## Calculated lattice parameter c and Young's modulus of crystals of space group R-3c that contain oxygen

The table lists the lattice parameter c and Young's modulus of 8 crystals of space group R-3c that contain oxygen, all calculated with r2SCAN in VASP.

| crystal | c (Å) | Young's modulus (GPa) |
|---|---|---|
| SO3 | 11.334 | 502 |
| TeO3 | 13.061 | 262 |
| SeO3 | 12.234 | 327 |
| CdSiO3 | 12.428 | 332 |
| Ga2O3 | 13.473 | 266 |
| LaAlO3 | 13.099 | 226 |
| La2O3 | 15.607 | 111 |
| Al2O3 | 12.986 | 415 |

Of all entries, SO3 shows the highest Young's modulus and La2O3 the lowest, with 502 GPa and 111 GPa respectively. Taken over the whole table, a lower Young's modulus is mostly found together with a larger lattice parameter c. With a lattice parameter c of 12.986 Å, Al2O3 exceeds SeO3 (12.234 Å) in this respect, yet the Young's modulus of Al2O3, 415 GPa, is higher than that of SeO3, 327 GPa. For SO3 502 GPa, SeO3 327 GPa, TeO3 262 GPa, which differ only in one element taken further down its group, the Young's modulus goes down at each step. Nearly equal in lattice parameter c, at 13.099 Å and 12.986 Å, LaAlO3 and Al2O3 still differ clearly in Young's modulus, at 226 GPa and 415 GPa.